For 10 crystals that contain phosphorus, we calculated elastic constant C13, Poisson's ratio, longitudinal speed of sound and elastic constant C11 with PET-MAD-S 1.6 in UPET. The results are in the table.

| crystal | structure | C13 (GPa) | Poisson's ratio | longitudinal speed of sound (km/s) | C11 (GPa) |
|---|---|---|---|---|---|
| Ca3Ag3BiP2 | P-6 | 35.01 | 0.2547 | 4.2 | 102 |
| Ca3Ag3SbP2 | P-6 | 37.08 | 0.2518 | 4.5 | 108 |
| Lu4AsPSe3 | P-6m2 | 24.88 | 0.3653 | 3.6 | 112 |
| Au4PbP10 | R3m | 49.32 | 0.2846 | 4.3 | 129 |
| SrPdP | P6_3/mmc | 41.28 | 0.3067 | 4.6 | 143 |
| GaP | wurtzite | 32.47 | 0.2385 | 6.0 | 153 |
| Zr2Ge2PI | P4mm | 19.82 | 0.1786 | 3.9 | 179 |
| B4As2PN | R3m | 52.07 | 0.2862 | 8.0 | 259 |
| NbP | I4_1md | 114.61 | 0.2572 | 6.8 | 290 |
| Mo2SiP | P-6m2 | 96.24 | 0.1788 | 7.6 | 364 |

NbP has the highest elastic constant C13, at 114.61 GPa. Zr2Ge2PI has the lowest elastic constant C13, at 19.82 GPa. In most cases, the crystal with the higher elastic constant C13 also has the higher longitudinal speed of sound. Au4PbP10 and GaP break the trend. With 49.32 GPa, the elastic constant C13 of Au4PbP10 is higher than the 32.47 GPa of GaP. The longitudinal speed of sound of Au4PbP10 is lower, though: 4.3 km/s against 6.0 km/s.